For 6 chromium-doped crystals, the change in volume per atom and distance to the site's neighbours were calculated with PBEsol using the unnamed code and are given below.

| crystal | crystal structure | defect | change in volume (%) | mean distance to neighbours (Å) |
|---|---|---|---|---|
| TiO2 | P4_2/mnm | Cr-doped, cell of 24 atoms | -1.2 | 1.91 |
| MoN | P6_3mc | Cr-doped, cell of 32 atoms | -1.1 | 2.10 |
| TaC | rock salt | Cr-doped, cell of 32 atoms | -1.1 | 2.17 |
| NiSi2 | fluorite | Cr-doped, cell of 48 atoms | -0.1 | 2.33 |
| Mo3B2 | P4/mbm | Cr-doped, cell of 30 atoms | -1.2 | 2.57 |
| Nb | bcc | Cr-doped, cell of 32 atoms | -1.1 | 2.75 |

The distance to the site's neighbours spans from 1.91 Å for Cr-doped TiO2 to 2.75 Å for Cr-doped Nb. The distance to the site's neighbours varies without a discernible dependence on the change in volume per atom.